Distance to the site's neighbours and change in volume per atom of point defects in crystals that contain silicon: calculated values

Listed below are 17 point defects in crystals that contain silicon with their distance to the site's neighbours and change in volume per atom. These are calculated values, obtained with LDA in GPAW.

| crystal | crystal structure | defect | mean distance to neighbours (Å) | change in volume (%) |
|---|---|---|---|---|
| Si9Ge3N16 | P1 | O-doped, cell of 28 atoms | 1.816 | 1.297 |
| SiC | R-3m | Ga-doped, cell of 28 atoms | 2.029 | 0.983 |
| Zr3Si5C8 | P-4 | Al-doped, cell of 32 atoms | 2.057 | -4.935 |
| HfSiO4 | I4_1/amd | Bi-doped, cell of 36 atoms | 2.267 | 2.177 |
| NiSi3P4 | I-42m | Al-doped, cell of 32 atoms | 2.330 | 0.875 |
| Si7Ge | P-42m | P-doped, +2.4% biaxial strain in the (001) plane, cell of 32 atoms | 2.363 | -1.380 |
| Si7Sn | P-4m2 | 3.57% Ga | 2.393 | 0.446 |
| NbNiSi | half-Heusler | 12.5% Co | 2.394 | -0.228 |
| SiGe | R-3m | Ga-doped, cell of 28 atoms | 2.403 | 0.516 |
| Si5Sn | P3m1 | Ga-doped, cell of 24 atoms | 2.437 | 0.253 |
| TaSi3Ge4 | P-43m | 16.7% Al | 2.469 | 0.758 |
| Co2NiPtSi4 | Pm | 25% Al | 2.474 | 1.697 |
| SiGe2 | Pmn2_1 | Sn-doped, cell of 24 atoms | 2.547 | 1.865 |
| Si2GeSn | Pmma | 25% As | 2.560 | -2.051 |
| SiGeSn2 | Pmm2 | 6.25% As, +0.5% biaxial strain in the (001) plane | 2.593 | -0.646 |
| Ta2Si | I4/mcm | As-doped, cell of 24 atoms | 2.616 | 0.459 |
| SiGe3 | P3m1 | 25% Bi, −0.75% biaxial strain in the (0001) plane | 2.752 | 4.829 |

Across these crystals, the distance to the site's neighbours and the change in volume per atom vary without any clear relation to each other. Ga-doped SiC and Al-doped Zr3Si5C8 have nearly the same distance to the site's neighbours (2.029 Å and 2.057 Å) but clearly different values of change in volume per atom (0.983 % and -4.935 %).